### Overview of point defects in crystals that contain carbon with calculated distance to the site's neighbours and change in volume per atom

We calculate the distance to the site's neighbours and change in volume per atom of 7 point defects in crystals that contain carbon with PBEsol, using GPAW 26.7.0, and collect the values in the table below.

| crystal | crystal structure | defect | mean distance to neighbours (Å) | change in volume (%) |
|---|---|---|---|---|
| Pt2GeCO2 | Pc | F-doped, cell of 24 atoms | 1.89 | 6.266 |
| NbSi3C4 | P3m1 | V-doped, cell of 32 atoms | 1.97 | -1.369 |
| Si4GeC3 | P-43m | 25% P | 1.98 | -2.010 |
| TiNbAlC | P-3m1 | Hf-doped, cell of 32 atoms | 2.22 | 0.850 |
| WC | WC type | Bi-doped, cell of 36 atoms | 2.37 | 2.257 |
| Si2GeC | Pmm2 | Li-doped, cell of 32 atoms | 2.37 | -4.264 |
| Si3Ge4C | P3m1 | Sn-doped, cell of 32 atoms | 2.49 | 1.835 |

In this table, the change in volume per atom and the distance to the site's neighbours show no clear relation. Of all entries, Sn-doped Si3Ge4C reaches the largest distance to the site's neighbours (2.49 Å), while F-doped Pt2GeCO2 shows the smallest (1.89 Å).